VASP was used to calculate the band gaps of 8 crystals of space group R3m that contain oxygen with r2SCAN, and the results were entered in the table. The geometries used here came from an earlier relaxation with LDA. Unlike the other columns, the mean atomic mass was derived from the formula rather than calculated.

```
crystal    band gap (eV)  mean atomic mass (u)
ScZnAlO4             3.9                  28.8
MgZnO2               2.0                  30.4
KNbO3                2.4                  36.0
CaSnO3               2.6                  41.4
NiPdSeO              0.0                  65.0
CuPdSeO              0.0                  66.2
CaPt3PbO8            0.6                  73.9
ZnHgO2               0.0                  74.5
```

A higher mean atomic mass mostly went together with a smaller band gap. An exception was CaSnO3: its mean atomic mass of 41.4 u was higher than the 30.4 u of MgZnO2, yet its band gap, 2.6 eV, was larger than that of MgZnO2, 2.0 eV. CaPt3PbO8 and NiPdSeO likewise did not follow the tendency: with 73.9 u against 65.0 u, CaPt3PbO8 had the higher mean atomic mass, while its band gap was larger, at 0.6 eV against 0.0 eV for NiPdSeO.